## Volume per atom and density of crystals of space group P-6m2

Listed below are 10 crystals of space group P-6m2 together with their volume per atom and density. The values come from PBE+D3(BJ) calculations performed in the unnamed code. Unlike the other columns, the mean atomic mass is obtained from the formula rather than from the calculations.

```
crystal  mean atomic mass (u)  volume per atom (Å³)  density (g/cm³)
MoTe2                   117.0                  25.1             7.75
WSe2                    113.9                  21.7             8.70
SnSe                     98.8                  36.8             4.46
InSe                     96.9                  29.3             5.49
SnSe2                    92.2                  28.7             5.34
WS2                      82.7                  19.1             7.18
MoS2                     53.4                  17.9             4.95
BP                       20.9                  15.6             2.22
SiO2                     20.0                   9.3             3.58
BN                       12.4                   9.0             2.30
```

Taken as a whole, the entries with a larger volume per atom also show a higher mean atomic mass in most cases. One departure concerns SnSe and MoTe2. The volume per atom is 36.8 Å³ for SnSe and 25.1 Å³ for MoTe2, while the mean atomic mass is 98.8 u and 117.0 u respectively, so the mean atomic mass of SnSe is lower despite the larger volume per atom. Among the crystals listed, SnSe has the largest volume per atom, at 36.8 Å³, while BN has the smallest, at 9.0 Å³.